Below are the density and density of states near the Fermi level of 8 crystals of three elements. They come from AM05 calculations in SIESTA. The mean atomic mass comes from the chemical formula, not from the calculations.

```
crystal  structure  mean atomic mass (u)  density (g/cm³)  DOS within 0.2 eV of the Fermi level (states/eV per atom)
GaAu5P      P4/mmm                155.08           14.694                                                      0.324
HfWSe5        I4mm                108.17            4.559                                                      0.549
SrGa3Pt       I4mm                 98.37            8.070                                                      0.403
HfTa3C4      Pm-3m                 96.17           14.298                                                      0.273
Cd2AsF       P-6m2                 79.69            5.878                                                      0.107
BaBiO3        C2/m                 78.86            7.725                                                      0.071
Cd2PCl        R-3m                 72.81            5.514                                                      0.174
Cu2SeS       P-6m2                 59.53            6.326                                                      0.682
```

Cu2SeS has the highest density of states near the Fermi level, 0.682 states/eV per atom. BaBiO3 has the lowest density of states near the Fermi level, 0.071 states/eV per atom. No clear trend connects the mean atomic mass with the density of states near the Fermi level in this set.